**Computed c-axis product of resistivity and mean free path and Poisson's ratio across crystals of space group P4/mmm**

The table lists the c-axis product of resistivity and mean free path and Poisson's ratio of 11 crystals of space group P4/mmm, calculated with PBEsol in VASP 6.6.1.

```json
[
  {"crystal": "CaCuO2", "c-axis product of resistivity and mean free path (×10⁻¹⁶ Ω m²)": 873.43, "Poisson's ratio": 0.278},
  {"crystal": "TaWGe4", "c-axis product of resistivity and mean free path (×10⁻¹⁶ Ω m²)": 39.89, "Poisson's ratio": 0.191},
  {"crystal": "InAuPd2", "c-axis product of resistivity and mean free path (×10⁻¹⁶ Ω m²)": 19.70, "Poisson's ratio": 0.337},
  {"crystal": "NbPtRh2", "c-axis product of resistivity and mean free path (×10⁻¹⁶ Ω m²)": 11.17, "Poisson's ratio": 0.272},
  {"crystal": "ZrTaB2", "c-axis product of resistivity and mean free path (×10⁻¹⁶ Ω m²)": 9.64, "Poisson's ratio": 0.246},
  {"crystal": "ZrTaC2", "c-axis product of resistivity and mean free path (×10⁻¹⁶ Ω m²)": 9.28, "Poisson's ratio": 0.209},
  {"crystal": "Ta2WMo3", "c-axis product of resistivity and mean free path (×10⁻¹⁶ Ω m²)": 8.21, "Poisson's ratio": 0.311},
  {"crystal": "Ti2RuMo", "c-axis product of resistivity and mean free path (×10⁻¹⁶ Ω m²)": 8.19, "Poisson's ratio": 0.327},
  {"crystal": "NiAgRu2", "c-axis product of resistivity and mean free path (×10⁻¹⁶ Ω m²)": 7.29, "Poisson's ratio": 0.340},
  {"crystal": "TaNbW2", "c-axis product of resistivity and mean free path (×10⁻¹⁶ Ω m²)": 6.56, "Poisson's ratio": 0.353},
  {"crystal": "TaVW2", "c-axis product of resistivity and mean free path (×10⁻¹⁶ Ω m²)": 5.89, "Poisson's ratio": 0.357}
]
```

As a tendency, c-axis product of resistivity and mean free path and Poisson's ratio move in opposite directions across these crystals. Compare CaCuO2 and ZrTaC2: the c-axis product of resistivity and mean free path is 873.43 ×10⁻¹⁶ Ω m² for CaCuO2 and 9.28 ×10⁻¹⁶ Ω m² for ZrTaC2, yet the Poisson's ratio of CaCuO2, 0.278, is higher than that of ZrTaC2, 0.209. The tendency also fails for InAuPd2 relative to ZrTaB2: despite a larger c-axis product of resistivity and mean free path (19.70 ×10⁻¹⁶ Ω m² against 9.64 ×10⁻¹⁶ Ω m²), InAuPd2 shows a higher Poisson's ratio, namely 0.337 against 0.246.